For each of 9 films with (11-20) faces, electron affinity, band gap and ionisation energy are given. These were obtained with PBE, run in Quantum ESPRESSO. The geometries used here come from an earlier relaxation with PBEsol.

| crystal | crystal structure | film | electron affinity (eV) | band gap (eV) | ionisation energy (eV) |
|---|---|---|---|---|---|
| Al2O3(11-20) | R-3 | 9.6 Å | 3.56 | 3.73 | 7.3 |
| MgO(11-20) | P6_3/mmc | 5.2 Å | 2.31 | 3.02 | 5.3 |
| Y2O3(11-20) | P-3m1 | 7.3 Å | 1.60 | 2.73 | 4.3 |
| LaAlH6(11-20) | R-3m | 6.4 Å | 2.92 | 2.45 | 5.4 |
| Cd2TeSe(11-20) | P3m1 | 13.3 Å | 4.20 | 1.17 | 5.4 |
| GaInSb2(11-20) | P3m1 | 8.9 Å | 3.79 | 0.94 | 4.7 |
| BiSb(11-20) | R3m | 6.7 Å | 4.26 | 0.19 | 4.4 |
| Si3C(11-20) | P3m1 | 6.8 Å | 4.53 | 0.18 | 4.7 |
| Al2TeC(11-20) | R3m | 5.4 Å | 4.18 | 0.15 | 4.3 |

Of all entries, Al2O3(11-20) has the largest band gap (3.73 eV) and Al2TeC(11-20) the smallest (0.15 eV). A tendency is seen: as the electron affinity rises, the band gap mostly falls. Against this trend, the band gap of Al2O3(11-20) (3.73 eV) is larger than that of Y2O3(11-20) (2.73 eV), even though the electron affinity of Al2O3(11-20) (3.56 eV) is larger than that of Y2O3(11-20) (1.60 eV).